The values in this table are calculated volume per atom and density for 10 crystals that contain zirconium, obtained with PBE as implemented in the unnamed code. The column of mean atomic mass is derived from the formula alone and involves no calculation.

```
crystal  structure  volume per atom (Å³)  mean atomic mass (u)  density (g/cm³)
YZr2O2       P-6m2                 31.14                  60.7              3.2
Zr2H3       P6/mmm                 16.86                  37.1              3.7
ZrH4        P6/mmm                  7.58                  19.1              4.2
MgZr2N2     P4/mmm                 16.08                  47.0              4.8
ZrTi2B3     P6/mmm                 12.49                  36.6              4.9
ZrB2          Pmmn                 11.95                  37.6              5.2
Zr2SiC      P4/mmm                 15.09                  55.6              6.1
ZrZnN       P4/mmm                 14.39                  56.9              6.6
Zr2WGe2       R-3m                 22.18                 102.3              7.7
ZrAgW       P4/mmm                 25.65                 127.6              8.3
```

The largest volume per atom in the table belongs to YZr2O2, at 31.14 Å³, and the smallest to ZrH4, at 7.58 Å³. Crystals with a higher mean atomic mass mostly have a larger volume per atom as well. Compare ZrZnN and Zr2H3: the mean atomic mass is 56.9 u for ZrZnN and 37.1 u for Zr2H3, while the volume per atom is 14.39 Å³ and 16.86 Å³. So the crystal with the higher mean atomic mass here has the smaller volume per atom.

Volumes from PBE are usually a little larger than measured ones, so the densities are slightly too low.